## Calculated values of distance to the site's neighbours and substitution energy for tungsten-doped crystals

The distance to the site's neighbours and substitution energy shown in the table for 12 tungsten-doped crystals are not measured but computed, using LDA as implemented in VASP 6.6.1.

| crystal | crystal structure | defect | mean distance to neighbours (Å) | substitution energy (eV) |
|---|---|---|---|---|
| Ba2LiOsO6 | Fm-3m | W-doped, cell of 40 atoms | 1.926 | -4.650 |
| AlIn3O6 | R3 | W-doped, cell of 40 atoms | 2.062 | 1.997 |
| HfNbN2 | P-3m1 | W-doped, cell of 32 atoms | 2.160 | 2.172 |
| TaVC2 | R-3m | W-doped, cell of 28 atoms | 2.164 | 1.443 |
| TaNb3CN3 | P4mm | W-doped, cell of 32 atoms | 2.177 | 1.991 |
| TaNbC2 | P-6m2 | W-doped, cell of 36 atoms | 2.206 | 0.056 |
| HfTiN2 | P4/mmm | W-doped, cell of 32 atoms | 2.207 | 3.459 |
| Zr2NbC2N | P-3m1 | W-doped, cell of 24 atoms | 2.217 | 1.178 |
| Ta2Nb2AsP3 | C2 | W-doped, cell of 32 atoms | 2.508 | 1.044 |
| ZrTi3Si4 | Pm | W-doped, cell of 32 atoms | 2.612 | 1.746 |
| TiSi2 | Cmcm | W-doped, cell of 30 atoms | 2.645 | 1.895 |
| Li | hcp | W-doped, cell of 48 atoms | 2.799 | 4.160 |

The two ends of the table in distance to the site's neighbours are W-doped Li, with 2.799 Å, and W-doped Ba2LiOsO6, with 1.926 Å, the former having the largest distance to the site's neighbours and the latter the smallest distance to the site's neighbours. Knowing the substitution energy of a crystal in this table tells us little about its distance to the site's neighbours, since the two are not related in any evident way. The 3 crystals that contain titanium have a mean distance to the site's neighbours of 2.488 Å, compared with 2.247 Å for the remaining ones. The defect energies refer to neutral defects, with atoms exchanged with the pure elements.